### Band gap, lattice parameter c and lattice parameter b across crystals of space group Pmn2_1 that contain sulfur

The band gap, lattice parameter c and lattice parameter b shown below for 8 crystals of space group Pmn2_1 that contain sulfur were calculated with LDA, with every run done in VASP.

| crystal | band gap (eV) | c (Å) | b (Å) |
|---|---|---|---|
| IrSbS | 0.45 | 6.0080 | 4.8896 |
| IrBiS | 0.00 | 6.1141 | 5.0105 |
| IrAsS | 0.86 | 5.7681 | 4.6491 |
| TaSO | 0.00 | 5.1708 | 5.6140 |
| CrCS | 0.00 | 4.2624 | 5.1761 |
| IrWS | 0.00 | 4.9477 | 5.5834 |
| NbIrS | 0.38 | 5.1092 | 5.1501 |
| IrPS | 1.14 | 5.6255 | 4.5241 |

On the whole, the larger the band gap, the smaller the lattice parameter b. The rule does not hold for every pair. Although NbIrS has the larger band gap (0.38 eV, compared with 0.00 eV for IrBiS), its lattice parameter b of 5.1501 Å is larger than the 5.0105 Å of IrBiS. Replacing one element by the member below it in the same group lowers the band gap at every step: IrPS 1.14 eV, IrAsS 0.86 eV, IrSbS 0.45 eV, IrBiS 0.00 eV.